**Crystals of space group P312: effective hole mass, lattice parameter a, density and elastic constant C12**

This table lists 6 crystals of space group P312. For each one it gives the effective hole mass, lattice parameter a, density and elastic constant C12. All values were calculated with r2SCAN in VASP. One thing to keep in mind. These calculations do not tell us whether every one of these crystals can be made. Some exist only on paper.

\begin{tabular}{lrrrr}
\hline
crystal & hole mass (mₑ) & a (Å) & density (g/cm³) & C12 (GPa) \\
\hline
GaBiSO6 & 0.61 & 4.89 & 6.6 & 155.5 \\
TaPbAsO6 & 0.62 & 5.15 & 7.6 & 138.3 \\
GaBiSeO6 & 0.57 & 5.02 & 6.9 & 139.6 \\
NbPbAsO6 & 0.64 & 5.18 & 6.3 & 140.5 \\
GaBiTeO6 & 0.62 & 5.17 & 7.2 & 131.7 \\
GaWBiO6 & 0.56 & 5.17 & 8.1 & 134.8 \\
\hline
\end{tabular}

Put the density next to the elastic constant C12. Mostly, when one goes up, the other goes down. But look at GaBiSO6 and NbPbAsO6. GaBiSO6 has the higher density, 6.6 g/cm³ against 6.3 g/cm³. Yet its elastic constant C12 is higher: 155.5 GPa against 140.5 GPa. The elastic constant C12 runs from 131.7 GPa for GaBiTeO6 up to 155.5 GPa for GaBiSO6. Follow one element down its group: GaBiSO6 155.5 GPa, GaBiSeO6 139.6 GPa, GaBiTeO6 131.7 GPa. The elastic constant C12 decreases at every step.